Maximum zone-centre phonon frequency without LO shift and shear modulus for a set of crystals that contain tin

The maximum zone-centre phonon frequency without LO shift and shear modulus in the following table were computed in UPET 0.3.1 with PET-OMAD-S, for 9 crystals that contain tin. The mean atomic mass in the table is not a result of the calculations. It follows directly from the formula. One limitation is that calculations of this kind can't tell whether all these crystals can be made. Some of them have only been described on paper.

```
crystal	max. phonon at Γ, no LO shift (cm⁻¹)	mean atomic mass (u)	shear modulus (GPa)
Sn3Pb3Te5S (Pmmm)	139	137.32	21.53
CdPt2Sn (P-6m2)	167	155.32	27.20
Cu3Sn (Cu3Au type)	208	77.34	34.53
CuAuPdSn2 (P3m1)	214	120.87	18.16
ZnSnAsP (Cc)	329	72.50	32.06
Li3Ag3Sn2 (Pmm2)	397	72.73	34.01
Si3GeSn3 (Cm)	453	73.29	26.70
SnPbC2 (P-4m2)	584	87.48	65.07
HfSn5N8 (F-43m)	780	63.15	102.60
```

The lowest maximum zone-centre phonon frequency without LO shift belongs to Sn3Pb3Te5S, at 139 cm⁻¹. The highest belongs to HfSn5N8, at 780 cm⁻¹. As a rule, a higher mean atomic mass goes with a lower maximum zone-centre phonon frequency without LO shift in this table, with some exceptions. Compare SnPbC2 and ZnSnAsP: the mean atomic mass is higher for SnPbC2 (87.48 u, against 72.50 u), but the maximum zone-centre phonon frequency without LO shift is higher (584 cm⁻¹, against 329 cm⁻¹).